Here we compare volumes per atom for 8 crystals with the rock-salt structure. The values come from calculations with HSE06, run in VASP 6.6.1. Unlike the other values, the mean atomic mass is not computed. It is read off the formula.

| crystal | volume per atom (Å³) | mean atomic mass (u) |
|---|---|---|
| InTe | 29.86 | 121.21 |
| CaO | 13.89 | 28.04 |
| KCl | 32.04 | 37.27 |
| SrO | 17.19 | 51.81 |
| TlBi | 32.45 | 206.68 |
| CdSe | 23.21 | 95.69 |
| BiTe | 32.90 | 168.29 |
| InPd | 19.89 | 110.62 |

BiTe has the largest volume per atom in the table, at 32.90 Å³. CaO has the smallest volume per atom, at 13.89 Å³. Crystals with a higher mean atomic mass mostly have a larger volume per atom as well. The trend is not strict. Take InPd and KCl. InPd has the higher mean atomic mass, 110.62 u against 37.27 u. But its volume per atom is smaller, 19.89 Å³ against 32.04 Å³.